For 14 crystals of four elements I ran SevenNet-l3i5 calculations in SevenNet 0.13.0. The table shows the resulting density and volume per atom. The average atomic mass is fixed by the formula, so it doesn't depend on the calculations.

```
crystal       structure  density (g/cm³)  mean atomic mass (u)  volume per atom (Å³)
Cd2CuAuPb2         F222           10.594                149.96                  23.5
Cd2Hg3Te3Se2         Cm            6.640                136.73                  34.2
Zn3Pt3SnSb         Pmm2           12.332                127.73                  17.2
ZrAuSiAs         P4/nmm            9.012                 97.80                  18.0
MgCdSn2Se4         Cmmm            5.737                 86.25                  25.0
NbGaGeC             R3m            5.919                 61.82                  17.3
SrCaHf2O6         Fm-3m            6.881                 58.07                  14.0
AlGa2As2P          P3m1            4.251                 57.87                  22.6
BaTi2PbO6          P4mm            6.629                 53.63                  13.4
YScIn2N4           C2/m            6.652                 52.44                  13.1
YSc2In2N5          I4mm            6.175                 47.85                  12.9
NaLaVO4            I4mm            5.000                 39.55                  13.1
Y2CN2O2           P-3m1            4.154                 35.69                  14.3
V2CdP4O14           P-1            3.533                 26.77                  12.6
```

I get the largest volume per atom for Cd2Hg3Te3Se2, 34.2 Å³, and the smallest volume per atom for V2CdP4O14, 12.6 Å³. The mean atomic mass and the volume per atom follow each other fairly well: a higher mean atomic mass mostly means a larger volume per atom, with some exceptions. I'd point to Zn3Pt3SnSb and AlGa2As2P as one exception. The mean atomic mass is 127.73 u for Zn3Pt3SnSb and 57.87 u for AlGa2As2P, while the volume per atom is 17.2 Å³ for Zn3Pt3SnSb and 22.6 Å³ for AlGa2As2P, so the volume per atom of Zn3Pt3SnSb is smaller despite its higher mean atomic mass. Taking only the 4 crystals that contain cadmium, the average volume per atom is 23.8 Å³. The remaining crystals average 15.6 Å³.